The table lists the refractive index, maximum zone-centre phonon frequency without LO shift and band gap of 8 crystals that contain fluorine. All values were calculated with PBEsol in VASP 6.6.1.

<table>
<tr><th>crystal</th><th>structure</th><th>long-wavelength refractive index</th><th>max. phonon at Γ, no LO shift (cm⁻¹)</th><th>band gap (eV)</th></tr>
<tr><td>CsAgF2</td><td>P4/mmm</td><td>1.792</td><td>289.0</td><td>1.3</td></tr>
<tr><td>CsBrF</td><td>I4/mmm</td><td>1.727</td><td>284.1</td><td>2.6</td></tr>
<tr><td>Cs3RbF4</td><td>Im-3m</td><td>1.627</td><td>146.5</td><td>6.1</td></tr>
<tr><td>BaF2</td><td>P-62m</td><td>1.627</td><td>347.9</td><td>6.4</td></tr>
<tr><td>RbMgF3</td><td>cubic perovskite</td><td>1.494</td><td>406.3</td><td>7.2</td></tr>
<tr><td>MgF2</td><td>Pa-3</td><td>1.451</td><td>459.1</td><td>6.8</td></tr>
<tr><td>NaMgF3</td><td>Pnma</td><td>1.399</td><td>491.7</td><td>6.9</td></tr>
<tr><td>NaMgF3</td><td>cubic perovskite</td><td>1.391</td><td>550.1</td><td>6.0</td></tr>
</table>

Crystals with a higher refractive index tend to have a lower maximum zone-centre phonon frequency without LO shift. Compare CsAgF2 with Cs3RbF4. The refractive index of CsAgF2 is higher, at 1.792 against 1.627. But its maximum zone-centre phonon frequency without LO shift is higher, at 289.0 cm⁻¹ against 146.5 cm⁻¹.

The mean maximum zone-centre phonon frequency without LO shift is 239.9 cm⁻¹ among the 3 crystals that contain caesium and 451.0 cm⁻¹ among the remaining ones. The highest maximum zone-centre phonon frequency without LO shift in the table belongs to NaMgF3 (cubic perovskite) (550.1 cm⁻¹). The lowest maximum zone-centre phonon frequency without LO shift belongs to Cs3RbF4 (146.5 cm⁻¹).